Listed are 14 crystals of space group P-62m that contain palladium with their density, lattice parameter a and formation energy, as calculated in GPAW with PBEsol. The mean atomic mass was derived from the formula alone. It remains open from these calculations whether all the crystals can be made. Several are only hypothetical.

| crystal | density (g/cm³) | a (Å) | formation energy (eV/atom) | mean atomic mass (u) |
|---|---|---|---|---|
| Zr3Al3PdIr2 | 9.1 | 7.1885 | -0.89 | 93.94 |
| Zr3Pd4Si2 | 8.4 | 6.7557 | -0.89 | 83.95 |
| Zr3CuPd3Si2 | 8.2 | 6.6275 | -0.87 | 79.18 |
| Zr3Al3PdRh2 | 7.2 | 7.1750 | -0.85 | 74.10 |
| ZrHfAl2Pd2 | 8.6 | 7.1525 | -0.77 | 89.42 |
| PdPtSi | 12.8 | 6.4138 | -0.75 | 109.86 |
| TiPdGe | 8.2 | 6.5539 | -0.75 | 75.64 |
| Zr3Cu3PdSi2 | 7.4 | 6.4040 | -0.64 | 69.66 |
| GaPd2 | 10.9 | 7.1603 | -0.62 | 94.19 |
| Pd2Ge | 10.7 | 6.6702 | -0.58 | 95.16 |
| Zr3Al3Ag2Pd | 7.0 | 6.7373 | -0.48 | 75.20 |
| PdRuSi | 9.5 | 6.2420 | -0.42 | 78.52 |
| PdWSi | 12.5 | 6.1627 | -0.23 | 106.12 |
| PdWGe | 13.5 | 6.2607 | 0.05 | 120.96 |

In most pairs of crystals, the one with the higher formation energy had the smaller lattice parameter a. Against this tendency, GaPd2 had a higher formation energy than Zr3CuPd3Si2 (-0.62 eV/atom and -0.87 eV/atom) but a larger lattice parameter a (7.1603 Å and 6.6275 Å). Likewise, Zr3Al3Ag2Pd had a higher formation energy than PdPtSi (-0.48 eV/atom against -0.75 eV/atom), while the lattice parameter a of Zr3Al3Ag2Pd (6.7373 Å) was larger than that of PdPtSi (6.4138 Å). In lattice parameter a, the table spanned 6.1627 Å (PdWSi) to 7.1885 Å (Zr3Al3PdIr2). Crystals that contain aluminium, 4 in all, averaged 7.0633 Å in lattice parameter a, against 6.5251 Å for the remaining ones.